Point defects in crystals that contain calcium: distance to the site's neighbours and maximum gap near the Fermi level

For 6 point defects in crystals that contain calcium we computed the distance to the site's neighbours and maximum gap near the Fermi level at the LDA level in CP2K 2026.2. The results are given in the following table.

| crystal | crystal structure | defect | mean distance to neighbours (Å) | max. gap near the Fermi level (eV) |
|---|---|---|---|---|
| Ca3BN3 | P4/mmm | Si-doped, cell of 28 atoms | 1.792 | 1.096 |
| CaZn3O4 | R3m | 25% F | 2.135 | 0.548 |
| CaF2 | fluorite | Co-doped, cell of 24 atoms | 2.196 | 2.164 |
| CaGe2O5 | P-1 | 10% Se | 2.348 | 2.037 |
| CaHgSO | P6_3mc | 12.5% F, +1.6% biaxial strain in the (0001) plane | 2.500 | 0.645 |
| CaCd2P2 | P-3m1 | C-doped, cell of 30 atoms | 2.539 | 0.789 |

Comparing the distance to the site's neighbours with the maximum gap near the Fermi level across the table shows no clear pattern. Of all the crystals listed, C-doped CaCd2P2 has the largest distance to the site's neighbours at 2.539 Å, while Si-doped Ca3BN3 has the smallest at 1.792 Å.